**Crystals that contain calcium: volume per atom and formation energy**

Calculations with SevenNet-l3i5 in SevenNet provide the volume per atom and formation energy of the 9 crystals that contain calcium gathered in the table below.

| crystal | structure | volume per atom (Å³) | formation energy (eV/atom) |
|---|---|---|---|
| CaCuO2 | P4/mmm | 12.02 | -1.7791 |
| SrCaC2O6 | Pmc2_1 | 12.82 | -2.2894 |
| SrCa2Zr3O9 | P4/mmm | 14.55 | -3.1025 |
| Ca2TeSeO6 | Pm | 15.04 | -1.8715 |
| CaCuSO | Pmmm | 16.29 | -1.1899 |
| CaCu2Ge2 | I4/mmm | 17.67 | -0.3790 |
| Ca2ZrVS6 | P-3m1 | 23.18 | -1.3412 |
| Ca2AgGe | P4/mmm | 24.89 | -0.4707 |
| SrCaSn2Se6 | Imm2 | 28.33 | -0.8608 |

Of the crystals listed, CaCu2Ge2 has the highest formation energy, -0.3790 eV/atom, and SrCa2Zr3O9 the lowest, at -3.1025 eV/atom. The volume per atom broadly follows the formation energy, so that crystals whose formation energy is higher tend to have a volume per atom that is larger too. Compare CaCuO2 and SrCa2Zr3O9. Although the formation energy of CaCuO2 is higher (-1.7791 eV/atom against -3.1025 eV/atom), its volume per atom (12.02 Å³) is smaller than the 14.55 Å³ of SrCa2Zr3O9. The tendency is broken as well by CaCu2Ge2 and SrCaSn2Se6. Of the two, CaCu2Ge2 has the higher formation energy (-0.3790 eV/atom against -0.8608 eV/atom), whereas its volume per atom is smaller: 17.67 Å³ for CaCu2Ge2 and 28.33 Å³ for SrCaSn2Se6.